This table summarizes calculated values of electron affinity, ionisation energy and band gap for 12 films with (111) faces. Each value comes from r2SCAN, as implemented in VASP. The crystal structures entering these calculations had been relaxed with PBE in a prior step.

| crystal | crystal structure | film | electron affinity (eV) | ionisation energy (eV) | band gap (eV) |
|---|---|---|---|---|---|
| K2PdCl6(111) | Fm-3m | 17.2 Å | 5.732 | 7.193 | 1.461 |
| Cs2SnI6(111) | Fm-3m | 20.9 Å | 5.355 | 5.978 | 0.623 |
| Si3Br(111) | – | 10 Å, H-capped, Br at the surface | 4.483 | 5.619 | 1.136 |
| YB6(111) | Pm-3m | 4.7 Å | 4.359 | 4.579 | 0.220 |
| Si(111) | diamond | 18.9 Å, H-capped | 3.807 | 4.878 | 1.071 |
| Si3H(111) | – | 10 Å, H-capped, H at the surface | 3.621 | 4.992 | 1.371 |
| Rb2TeCl6(111) | Fm-3m | 18.3 Å | 3.466 | 6.393 | 2.927 |
| Mg2Pb(111) | antifluorite | 4.0 Å | 3.293 | 3.632 | 0.339 |
| Ca2BrF3(111) | – | 13 Å, Br at the surface | 3.194 | 7.909 | 4.715 |
| SrH2(111) | – | 10 Å, H at the surface | 2.377 | 4.385 | 2.008 |
| Sr3H2F4(111) | – | 10 Å, H at the surface | 0.949 | 5.846 | 4.897 |
| BaF2(111) | fluorite | 14.5 Å | 0.746 | 7.598 | 6.853 |

In most cases, a crystal with a larger band gap than another has a smaller electron affinity. Not every pair follows this pattern. Although K2PdCl6(111) has a larger band gap than Mg2Pb(111), 1.461 eV versus 0.339 eV, its electron affinity of 5.732 eV is larger than that of Mg2Pb(111), which is 3.293 eV. The electron affinity ranges from 0.746 eV for BaF2(111) to 5.732 eV for K2PdCl6(111). The mean electron affinity is 1.630 eV among the 3 crystals that contain fluorine and 4.055 eV among the remaining ones.